The table below lists the density and mean nearest-neighbour distance of 9 crystals of space group P6_3mc that contain carbon, which I calculated with TPSS in VASP. Unlike the other columns, the mean atomic mass came from the formula alone.

```
crystal  mean atomic mass (u)  density (g/cm³)  mean nearest-neighbour distance (Å)
GePb3C2                 119.7             8.41                                 2.41
HfSiC2                   57.6             7.26                                 1.95
HfSi2C3                  45.1             6.15                                 1.94
NbSiC2                   36.3             4.84                                 1.96
ZrSiC2                   35.8             4.45                                 1.98
Si3GeC2                  30.2             3.84                                 1.98
TiSiC2                   25.0             3.52                                 1.93
TiSi2C3                  23.3             3.43                                 1.92
SiC                      20.0             3.20                                 1.89
```

Crystals with a higher density mostly had a larger mean nearest-neighbour distance as well. This did not hold for HfSi2C3 compared with Si3GeC2. With a higher density of 6.15 g/cm³ against 3.84 g/cm³, HfSi2C3 still had a smaller mean nearest-neighbour distance, 1.94 Å against 1.98 Å.

Another exception was HfSiC2. Its density of 7.26 g/cm³ was higher than the 4.45 g/cm³ of ZrSiC2, but its mean nearest-neighbour distance, 1.95 Å, was smaller than the 1.98 Å of ZrSiC2. In terms of mean nearest-neighbour distance, GePb3C2 was at the top with 2.41 Å and SiC at the bottom with 1.89 Å.